Calculated values of the density and lattice parameter c are reported for 6 crystals of space group Aem2 that contain gallium. GPAW 26.7.0 was used throughout, with PBE as the method. The mean atomic mass is included for reference and is derived from the chemical formula rather than from the calculations.

| crystal | density (g/cm³) | mean atomic mass (u) | c (Å) |
|---|---|---|---|
| ZnGa2S4 | 3.619 | 47.6 | 10.5775 |
| AlGa | 3.952 | 48.4 | 7.8654 |
| AlGaAg2S4 | 4.109 | 55.1 | 11.0376 |
| GaCuSeS | 4.781 | 61.1 | 11.0431 |
| GaInCu2Se4 | 5.373 | 78.4 | 11.5899 |
| ZnGa2Te4 | 5.386 | 102.2 | 11.9980 |

A tendency for the mean atomic mass to be higher in crystals whose lattice parameter c is larger can be seen in the table. An exception is found for ZnGa2S4 and AlGa. The lattice parameter c of ZnGa2S4 is larger (10.5775 Å against 7.8654 Å), yet its mean atomic mass is lower (47.6 u against 48.4 u). The lattice parameter c ranges from 7.8654 Å for AlGa to 11.9980 Å for ZnGa2Te4.